**Table of net spin moment per atom, mean nearest-neighbour distance, Young's modulus and Debye temperature for crystals that contain manganese**

PBEsol calculations in SIESTA give the net spin moment per atom, mean nearest-neighbour distance, Young's modulus and Debye temperature shown below for 6 crystals that contain manganese.

| crystal | structure | net moment per atom (μB) | mean nearest-neighbour distance (Å) | Young's modulus (GPa) | elastic Debye temperature (K) |
|---|---|---|---|---|---|
| MnZn3 | Cu3Au type | 0.6 | 2.64 | 192 | 433.22 |
| KMnF3 | cubic perovskite | 0.0 | 2.25 | 72 | 383.33 |
| MnPd3 | Cu3Au type | 1.1 | 2.72 | 181 | 343.56 |
| MnAuSb | I-4m2 | 0.0 | 2.75 | 59 | 179.79 |
| MnCdSe2 | R3m | 1.2 | 2.55 | 34 | 175.83 |
| Mn2TeSe | P3m1 | 2.5 | 2.59 | 22 | 142.01 |

- Of all entries, MnZn3 has the highest Debye temperature, at 433.22 K, and Mn2TeSe the lowest, at 142.01 K.
- Where the Debye temperature is higher, the Young's modulus is usually higher too.
- Compared with MnPd3, KMnF3 has a higher Debye temperature (383.33 K, 343.56 K) and still a lower Young's modulus (72 GPa, 181 GPa).